Unnamed-code calculations at the PBEsol level supplied the band gap, mean nearest-neighbour distance and surface energy of the 9 films that contain magnesium collected here.

| crystal | crystal structure | film | band gap (eV) | mean nearest-neighbour distance (Å) | surface energy (J/m²) |
|---|---|---|---|---|---|
| YMgAg(10-10) | P-62m | 19.6 Å | 0.00 | 2.8816 | 1.27 |
| Mg3Sn(0001) | P6_3/mmc | 5.2 Å | 0.00 | 3.1250 | 0.61 |
| MgZnTe2(110) | I-42d | 6.7 Å | 1.84 | 2.6206 | 0.36 |
| Mg2C(111) | antifluorite | 12.5 Å | 0.74 | 2.3468 | 0.96 |
| MgTe(11-20) | NiAs type | 6.3 Å | 1.00 | 2.8037 | 0.56 |
| MgHg2(001) | C2/m | 6.8 Å | 0.00 | 3.0156 | 0.69 |
| MgMnGe(100) | P4/nmm | 3.8 Å | 0.00 | 2.4988 | 1.46 |
| MgZn4SeS4(11-20) | R3m | 7.7 Å | 2.42 | 2.2941 | 0.49 |
| Mg2Zn3CdO6(10-10) | P31m | 9.9 Å | 1.57 | 1.9421 | 1.17 |

Averaged over the 3 crystals that contain zinc, the band gap comes to 1.94 eV. For the others it is 0.29 eV. In most rows, band gap and mean nearest-neighbour distance pull in opposite directions: a larger band gap usually comes with a smaller mean nearest-neighbour distance. MgZnTe2(110) and Mg2C(111) do not fit the pattern. The band gap of MgZnTe2(110), 1.84 eV, is larger than that of Mg2C(111), 0.74 eV, but its mean nearest-neighbour distance is larger: 2.6206 Å versus 2.3468 Å. MgTe(11-20) and MgMnGe(100) break the pattern as well. At 1.00 eV, MgTe(11-20) has the larger band gap of the two, compared with 0.00 eV for MgMnGe(100), and its mean nearest-neighbour distance is nevertheless larger, at 2.8037 Å against 2.4988 Å.